**Computed mean nearest-neighbour distance and transverse speed of sound for crystals that contain tin**

This brief records the mean nearest-neighbour distance and transverse speed of sound calculated for 15 crystals that contain tin. All values came from SevenNet-0+D3(BJ) calculations run in SevenNet 0.13.0.

| crystal | structure | mean nearest-neighbour distance (Å) | transverse speed of sound (km/s) |
|---|---|---|---|
| Sr2HfSnO6 | C2/m | 2.1602 | 3.20 |
| ZnSnO3 | C2/m | 1.9868 | 3.06 |
| GeSnO4 | Pmmm | 1.9620 | 3.85 |
| Li2SnO3 | Cmc2_1 | 1.9492 | 2.57 |
| SiSnPb2O8 | Cmm2 | 1.9393 | 2.96 |
| Zr2SiSnO8 | Cmm2 | 1.9316 | 4.13 |
| SiGeSn2O8 | Pmmm | 1.9128 | 4.12 |
| HfSiSn2O8 | C2/m | 1.9124 | 3.72 |
| SiSn3O8 | P2 | 1.9102 | 3.66 |
| SnSiO4 | Pmmm | 1.8776 | 4.38 |
| Ti2SiSnO8 | Cmm2 | 1.8776 | 4.61 |
| Mg4SiSnO8 | F-43m | 1.8774 | 4.26 |
| Al2SnO4 | Ama2 | 1.8188 | 2.84 |
| Si3SnO8 | P2 | 1.7867 | 4.93 |
| SnSiO4 | P2 | 1.7197 | 1.85 |

Sorting by the mean nearest-neighbour distance did not bring the transverse speed of sound into any clear order here. With an almost equal mean nearest-neighbour distance, at 1.9620 Å and 1.9492 Å, GeSnO4 and Li2SnO3 still differed in the transverse speed of sound, at 3.85 km/s and 2.57 km/s.